Calculated values of the density and formation energy for 12 crystals that contain zirconium are collected in the table. The calculations used MS-B86bl in VASP.

| crystal | structure | density (g/cm³) | formation energy (eV/atom) |
|---|---|---|---|
| SrZrO3 | I4/mcm | 5.287 | -3.218 |
| Zr2AlN | R-3m | 5.614 | -1.037 |
| ZrNi4Cu | F-43m | 8.738 | -0.365 |
| ZrHfAl4 | F-43m | 5.961 | -0.495 |
| Ba2ZrTiO6 | Fm-3m | 6.047 | -3.142 |
| ZrZnNi4 | F-43m | 8.582 | -0.420 |
| ZrInNi4 | F-43m | 9.062 | -0.402 |
| ZrP | P6_3/mmc | 5.432 | -1.427 |
| Sr2ZrHfO6 | I4/m | 6.389 | -3.255 |
| ZrNiGe | P6_3mc | 7.814 | -0.848 |
| ZrCo | CsCl type | 7.585 | -0.417 |
| ZrNi4Sn | F-43m | 9.140 | -0.421 |

On the whole, the density is higher where the formation energy is higher. Against this tendency, Zr2AlN has a higher formation energy than Sr2ZrHfO6 (-1.037 eV/atom against -3.255 eV/atom) and still a lower density (5.614 g/cm³ against 6.389 g/cm³). Of all the crystals listed, ZrNi4Sn has the highest density (9.140 g/cm³) and SrZrO3 the lowest (5.287 g/cm³).